Each row of the table is one of 6 crystals that contain bromine, and the columns give the maximum atomic spin moment, band gap and mean nearest-neighbour distance. These values were obtained by calculation with PBE+D3(BJ) in VASP 6.6.1.

| crystal | structure | max. spin moment of an atom (μB) | band gap (eV) | mean nearest-neighbour distance (Å) |
|---|---|---|---|---|
| MgCuBr3Cl | Cm | 0.418 | 0.00 | 2.495 |
| OsI2Br2 | Cmmm | 0.431 | 0.00 | 2.549 |
| VAsBr | P3m1 | 0.674 | 0.00 | 2.501 |
| RhRuBr6 | P-31m | 0.684 | 0.00 | 2.500 |
| NiBrCl | R3m | 1.403 | 0.73 | 2.443 |
| VBiBr2N2 | Amm2 | 1.572 | 0.00 | 2.435 |

For mean nearest-neighbour distance, the table runs from 2.435 Å for VBiBr2N2 up to 2.549 Å for OsI2Br2. A crystal with a larger maximum atomic spin moment will, more often than not, have a smaller mean nearest-neighbour distance. The trend breaks for VAsBr and MgCuBr3Cl: VAsBr has a larger maximum atomic spin moment (0.674 μB, against 0.418 μB for MgCuBr3Cl), but the mean nearest-neighbour distance of VAsBr is larger, at 2.501 Å against 2.495 Å.